Calculated volume per atom and effective hole mass of crystals that contain hafnium

For 8 crystals that contain hafnium we calculated the volume per atom and effective hole mass with r2SCAN in the unnamed plane-wave code, and the results are in the table below. The mean atomic mass in the table comes straight from the formula, not from the calculations.

| crystal | structure | volume per atom (Å³) | hole mass (mₑ) | mean atomic mass (u) |
|---|---|---|---|---|
| BaHfS3 | P6_3/mmc | 25.486 | 0.98 | 82 |
| Hf4TeSe2S5 | Cm | 25.061 | 0.42 | 97 |
| MgHfAl2O6 | R32 | 9.355 | 0.85 | 35 |
| Zr2HfTiO8 | Immm | 12.168 | 1.98 | 45 |
| Ca3ZrHf2N6 | C2/m | 13.087 | 0.40 | 54 |
| KLaHf2Se6 | P4/mmm | 27.805 | 0.54 | 101 |
| HfMnIrGe | F-43m | 14.616 | 0.28 | 125 |
| Hf2Pb3O7 | I4/mmm | 14.908 | 0.57 | 91 |

- The volume per atom ranges from 9.355 Å³ for MgHfAl2O6 up to 27.805 Å³ for KLaHf2Se6.
- On the whole, the volume per atom and the mean atomic mass go up together: a larger volume per atom tends to come with a higher mean atomic mass.
- BaHfS3 and HfMnIrGe do not follow this. The volume per atom of BaHfS3 is larger (25.486 Å³ versus 14.616 Å³), but its mean atomic mass of 82 u is lower than the 125 u of HfMnIrGe.
- If we split the table, the 3 crystals that contain oxygen average 12.144 Å³ in volume per atom, and the remaining ones 21.211 Å³.